Below are 10 films that contain antimony. For each, the electron affinity and minimum direct gap are given. The values come from PBE+D3(BJ) calculations in GPAW. Before these calculations, the structures were relaxed with PBEsol.

```
crystal            crystal structure    film  electron affinity (eV)  minimum direct gap (eV)
AlGaSbP(11-20)                  P3m1   8.2 Å                    3.82                    1.297
GaInBiSb(11-20)                  R3m   4.5 Å                    3.71                    1.194
AlGa2Sb3(100)                   Imm2   8.7 Å                    3.99                    0.764
LiSbTe2(11-20)                  R-3m   4.3 Å                    3.16                    1.505
KMgSb(10-10)                  P6_3mc   8.3 Å                    1.87                    0.766
GaSb(110)                zinc blende  13.0 Å                    4.03                    0.734
AlIn2SbAs2(11-20)               P3m1   8.7 Å                    3.92                    0.991
AlSb(110)                zinc blende   8.7 Å                    3.96                    1.294
AlIn4Sb3As2(010)                  Cm   6.7 Å                    4.39                    0.622
In2SbAs(11-20)                   R3m   4.5 Å                    3.43                    1.612
```

The electron affinity is largest for AlIn4Sb3As2(010), 4.39 eV, and smallest for KMgSb(10-10), 1.87 eV. In most cases a larger electron affinity goes with a smaller minimum direct gap. This is a tendency, not a law. An exception: AlGaSbP(11-20) has a larger electron affinity than KMgSb(10-10) (3.82 eV against 1.87 eV). Its minimum direct gap is larger all the same (1.297 eV against 0.766 eV).